For 7 crystals of space group P-6m2 that contain arsenic, the table lists the volume per atom, density and formation energy as computed with WC. I ran all calculations in SIESTA.

```
crystal    volume per atom (Å³)  density (g/cm³)  formation energy (eV/atom)
K2ZnCdAs2                  27.7            4.055                       −0.40
LaYBe3As4                  22.3            4.580                       −0.48
Y2Be3As4                   21.2            4.389                       −0.50
La2Be3As4                  23.6            4.730                       −0.50
Nb4As2O                    16.6            7.678                       −0.75
KZn4AsO3                   16.3            4.802                       −0.99
KMg4AsO3                   17.9            2.675                       −1.73
```

Crystals with a larger volume per atom tend to have a higher formation energy as well. An exception: La2Be3As4 has a larger volume per atom than LaYBe3As4 (23.6 Å³ against 22.3 Å³), yet its formation energy of −0.50 eV/atom is lower than the −0.48 eV/atom of LaYBe3As4. The 3 crystals that contain oxygen have a mean formation energy of −1.16 eV/atom, against −0.47 eV/atom for the rest.